### Computed longitudinal speed of sound, Poisson's ratio and band gap across crystals of space group P2/m

Using VASP 6.6.1 with PBE, we obtained the longitudinal speed of sound, Poisson's ratio and band gap of 11 crystals of space group P2/m, listed below. The band gaps here, from PBE, are likely smaller than measured values.

\begin{tabular}{lrrr}
\hline
crystal & longitudinal speed of sound (km/s) & Poisson's ratio & band gap (eV) \\
\hline
Ba4SnPbO8 & 4.4 & 0.326 & 1.4 \\
Ca4SnPbO8 & 6.0 & 0.280 & 1.9 \\
ZrSi3O8 & 10.0 & 0.244 & 1.3 \\
TaW3 & 4.9 & 0.303 & 0.0 \\
Zr3GeO8 & 7.8 & 0.293 & 2.3 \\
CrFeB8 & 11.5 & 0.162 & 0.0 \\
GaInCu2O4 & 5.6 & 0.347 & 0.4 \\
Al2CuAg & 4.7 & 0.364 & 0.0 \\
Ti4Si3Ge & 6.5 & 0.306 & 0.0 \\
AgW3 & 4.5 & 0.360 & 0.0 \\
Ta2VMn & 4.9 & 0.336 & 0.0 \\
\hline
\end{tabular}

In this set, the Poisson's ratio spans 0.162 (CrFeB8) to 0.364 (Al2CuAg). The longitudinal speed of sound and the Poisson's ratio broadly move in opposite directions: where the longitudinal speed of sound is higher, the Poisson's ratio is mostly lower. Compare GaInCu2O4 and Ba4SnPbO8: the longitudinal speed of sound is higher for GaInCu2O4 (5.6 km/s against 4.4 km/s), while the Poisson's ratio of GaInCu2O4 is higher (0.347 against 0.326).